We report the substitution energy, distance to the site's neighbours and change in volume per atom of 13 point defects in crystals that contain titanium. Every value results from a calculation with SevenNet-0 in SevenNet.

| crystal | crystal structure | defect | substitution energy (eV) | mean distance to neighbours (Å) | change in volume (%) |
|---|---|---|---|---|---|
| TiO2 | I4_1/amd | P-doped, cell of 30 atoms | 6.5 | 2.3360 | 3.4 |
| Y2Ti2O7 | Fd-3m | P-doped, cell of 44 atoms | 6.0 | 2.3853 | 5.4 |
| Hf3Ti3C2N4 | Cm | Sn-doped, cell of 36 atoms | 5.3 | 2.3366 | 1.7 |
| ZrHf2TiO8 | C222 | S-doped, cell of 48 atoms | 3.9 | 2.4262 | 1.8 |
| TiSi | Pnma | Ag-doped, cell of 32 atoms | 2.9 | 2.7414 | 1.1 |
| Ti2BrN | P-6m2 | C-doped, −1% biaxial strain in the (0001) plane, cell of 36 atoms | 1.7 | 2.2267 | 0.1 |
| Ti9WGe6 | Amm2 | Sb-doped, cell of 32 atoms | 0.8 | 2.8415 | 1.2 |
| Ti2N | I4_1/amd | Zr-doped, cell of 30 atoms | 0.7 | 2.1876 | 1.4 |
| HfTi4N5 | R-3m | Zr-doped, cell of 40 atoms | 0.4 | 2.2407 | 0.2 |
| TiNbInC | P-6m2 | Ag-doped, cell of 32 atoms | 0.3 | 3.1105 | -0.3 |
| Zr3Ti2Si3 | P6_3/mcm | Hf-doped, cell of 32 atoms | 0.3 | 2.7795 | 1.0 |
| ZrTiPb2O6 | Pmm2 | F-doped, cell of 30 atoms | -0.8 | 2.4681 | 0.6 |
| HfTiC2 | P4/mmm | F-doped, cell of 32 atoms | -3.8 | 2.3998 | 0.1 |

The highest substitution energy belongs to P-doped TiO2 (6.5 eV) and the lowest substitution energy to F-doped HfTiC2 (-3.8 eV). The substitution energy and the change in volume per atom follow a common trend: where the substitution energy is higher, the change in volume per atom is usually larger too.

The trend does not hold for C-doped Ti2BrN and Hf-doped Zr3Ti2Si3. Although the substitution energy of C-doped Ti2BrN is higher (1.7 eV against 0.3 eV), its change in volume per atom is smaller (0.1 % against 1.0 %). Another exception involves Zr-doped Ti2N and Ag-doped TiSi. Here Ag-doped TiSi shows the higher substitution energy, 2.9 eV against 0.7 eV, and nevertheless a smaller change in volume per atom, 1.1 % against 1.4 % for Zr-doped Ti2N. For the 4 entries that contain oxygen, the average substitution energy comes to 3.9 eV, while the remaining entries average 1.0 eV. The defects here are neutral. Their energies assume that atoms are exchanged with the pure elements.